Here we collect work function and density of states near the Fermi level of 11 films that contain silicon, each value calculated with vdW-DF-cx using SIESTA. The structures come from an earlier relaxation with PBE, a different method from the one used here.

```
crystal,crystal structure,film,work function (eV),DOS within 0.2 eV of the Fermi level (states/eV per atom)
Co2PtSi6(001),Immm,17.3 Å,4.80,0.383
NiSi(001),P2_13,9.0 Å,4.73,0.342
Ni2SiGe(110),Pmm2,6.9 Å,4.66,0.368
Co2NiSi6(100),Immm,3.8 Å,4.61,0.543
TiMoSi2Ge2(100),C2,4.2 Å,4.51,0.483
W3MoSi8(010),Cmmm,7.9 Å,4.45,0.533
TiNiSi2(100),Pmn2_1,7.6 Å,4.22,0.469
LaIr2Si2(100),I4/mmm,4.1 Å,3.86,0.720
TiSiGe(110),F222,8.5 Å,3.85,0.566
Sc2Pt3Si2(010),Pbam,4.4 Å,3.58,0.599
Ba3Al2Si2(010),Immm,5.1 Å,0.28,0.570
```

The density of states near the Fermi level is highest for LaIr2Si2(100) (0.720 states/eV per atom) and lowest for NiSi(001) (0.342 states/eV per atom). The work function and the density of states near the Fermi level tend to move in opposite directions: a larger work function usually comes with a lower density of states near the Fermi level. Not every pair follows the pattern. For Co2NiSi6(100) and TiNiSi2(100), the work functions are 4.61 eV and 4.22 eV, so Co2NiSi6(100) has the larger work function, yet the densities of states near the Fermi level are 0.543 states/eV per atom and 0.469 states/eV per atom, and the density of states near the Fermi level of Co2NiSi6(100) is the higher one.